**Mean nearest-neighbour distance, density and minimum direct gap across crystals that contain oxygen**

Below are the mean nearest-neighbour distance, density and minimum direct gap of 15 crystals that contain oxygen, all computed with BLYP using VASP 6.6.1.

| crystal | structure | mean nearest-neighbour distance (Å) | density (g/cm³) | minimum direct gap (eV) |
|---|---|---|---|---|
| SiO2 | rutile | 1.7841 | 4.04 | 4.814 |
| Si3SnO8 | Immm | 1.8240 | 4.86 | 3.026 |
| ZrSiO4 | F-43m | 1.6964 | 2.10 | 4.876 |
| ThO2 | Pnma | 2.3566 | 10.05 | 3.807 |
| SiO2 | fluorite | 2.0018 | 4.04 | 2.131 |
| BaSrZr2O6 | P4/mmm | 2.2871 | 5.47 | 3.542 |
| HfSi2O6 | C222 | 1.6707 | 3.48 | 5.108 |
| SiO2 | P3_221 | 1.6294 | 2.39 | 5.889 |
| SrCaZr2O6 | P4/mmm | 2.2624 | 4.58 | 3.662 |
| ScAl3O6 | R3 | 1.9094 | 3.80 | 5.127 |
| Ba2TiSnO6 | Pmm2 | 2.1741 | 6.10 | 1.845 |
| SnO2 | rutile | 2.1116 | 6.41 | 0.385 |
| KHf2BiO6 | Pmm2 | 2.1715 | 7.84 | 3.095 |
| LaLuO3 | Pnma | 2.2794 | 7.79 | 4.056 |
| Al3BiO6 | R3 | 1.9451 | 6.04 | 2.921 |

Where the density is higher, the mean nearest-neighbour distance is usually larger too. KHf2BiO6 goes against this: its density is higher than that of BaSrZr2O6 (7.84 g/cm³ against 5.47 g/cm³), yet its mean nearest-neighbour distance is smaller (2.1715 Å against 2.2871 Å). The largest mean nearest-neighbour distance belongs to ThO2 at 2.3566 Å, the smallest mean nearest-neighbour distance to SiO2 (P3_221) at 1.6294 Å.